Calculated mean nearest-neighbour distance, elastic constant C44 and bulk modulus are given for 9 crystals of space group R3m. The calculations were done with PET-OMat-S+D3(BJ) in UPET. The mean atomic mass is fixed by the formula. It is not obtained from the calculations.

```
crystal,mean nearest-neighbour distance (Å),C44 (GPa),mean atomic mass (u),bulk modulus (GPa)
Sb2Te2S,2.90,21,106,17
MgZn2Cd2Te5,2.71,12,102,42
Zn5Te3S2,2.45,20,77,55
BiSb3S6,2.72,20,77,36
InBSbP,2.18,34,70,72
Zn3BeSeS3,2.21,33,48,77
Y2Sc3In2N7,2.30,95,46,180
Ti2AlNi2P,2.36,88,45,149
TiSi8SnC10,1.90,86,26,196
```

On the whole, the elastic constant C44 is lower in crystals whose mean atomic mass is higher. The trend is not without exceptions. Y2Sc3In2N7 is an exception. Its mean atomic mass is higher than that of TiSi8SnC10 (46 u against 26 u). Yet its elastic constant C44, 95 GPa, is higher than that of TiSi8SnC10, 86 GPa. Of all entries, the elastic constant C44 of Y2Sc3In2N7 is highest (95 GPa). That of MgZn2Cd2Te5 is lowest (12 GPa).